The table below lists 14 crystals that contain lead with their Poisson's ratio, longitudinal speed of sound and Young's modulus, all calculated with PBEsol in VASP 6.6.1.

```
crystal     structure  Poisson's ratio  longitudinal speed of sound (km/s)  Young's modulus (GPa)
SnPbO3            R-3           0.2525                               3.075                  59.12
GePbSe2        P4/mmm           0.2552                               3.897                  90.29
Si2Pb            P3m1           0.2632                               4.218                  81.01
Pb4Se3S         Pm-3m           0.2694                               3.407                  76.16
SnPb3Se4        Pm-3m           0.2700                               3.467                  75.48
SnPb4Se2S3     I4/mmm           0.2725                               3.597                  77.76
MgPbS2           R-3m           0.2769                               4.508                  91.42
ZnPbP2          P-4m2           0.2830                               4.288                  84.33
Cs2GePbCl6      Fm-3m           0.3063                               3.340                  32.32
Ni3Pb2S2         R-3m           0.3212                               3.542                  78.84
ZnPbTe2          R-3m           0.3368                               3.139                  51.42
CdPb2Cl6        P-31m           0.3687                               3.313                  30.09
Au4PbBi         F-43m           0.4047                               3.023                  65.41
AgPb           P4/mmm           0.4458                               2.591                  21.70
```

The highest longitudinal speed of sound in the table belongs to MgPbS2 (4.508 km/s). The lowest longitudinal speed of sound belongs to AgPb (2.591 km/s). Crystals with a higher Young's modulus mostly have a higher longitudinal speed of sound as well, although this is a tendency rather than a strict rule. An exception appears with Au4PbBi and Cs2GePbCl6. The longitudinal speed of sound of Au4PbBi is lower (3.023 km/s, against 3.340 km/s for Cs2GePbCl6), even though Au4PbBi has the higher Young's modulus (65.41 GPa, against 32.32 GPa).